### Effective electron mass, minimum direct gap and mean nearest-neighbour distance in crystals of two elements

Calculations with WC in SIESTA provide the effective electron mass, minimum direct gap and mean nearest-neighbour distance of the 8 crystals of two elements compiled below. The mean atomic mass follows from the formula alone and was not calculated.

```
crystal           electron mass (mₑ)  minimum direct gap (eV)  mean nearest-neighbour distance (Å)  mean atomic mass (u)
PbSe (rock salt)               0.115                      0.3                               3.0734                143.09
MgTe (P6_3mc)                  0.168                      2.4                               2.8050                 75.95
LiCl (rock salt)               0.429                      6.5                               2.5402                 21.20
AlF3 (ReO3 type)               0.615                      8.3                               1.8124                 20.99
ZrO2 (P4_2/nmc)                0.760                      4.0                               2.0855                 41.07
TiO2 (P3_121)                  1.148                      3.5                               1.8049                 26.62
SiO2 (Ima2)                    1.293                      6.8                               1.6297                 20.03
HfO2 (Pca2_1)                  1.905                      4.5                               2.0585                 70.16
```

The data show a tendency for the effective electron mass to be smaller in crystals whose mean nearest-neighbour distance is larger. Comparing HfO2 with TiO2 gives a counterexample. The mean nearest-neighbour distance of HfO2 (2.0585 Å) exceeds that of TiO2 (1.8049 Å), while the effective electron mass of HfO2 (1.905 mₑ) is larger than that of TiO2 (1.148 mₑ). With almost equal mean nearest-neighbour distance, 2.0855 Å for ZrO2 and 2.0585 Å for HfO2, the two crystals still differ markedly in effective electron mass, at 0.760 mₑ and 1.905 mₑ. The mean nearest-neighbour distance of PbSe, 3.0734 Å, is the largest mean nearest-neighbour distance in the set. At the other end lies SiO2, with 1.6297 Å.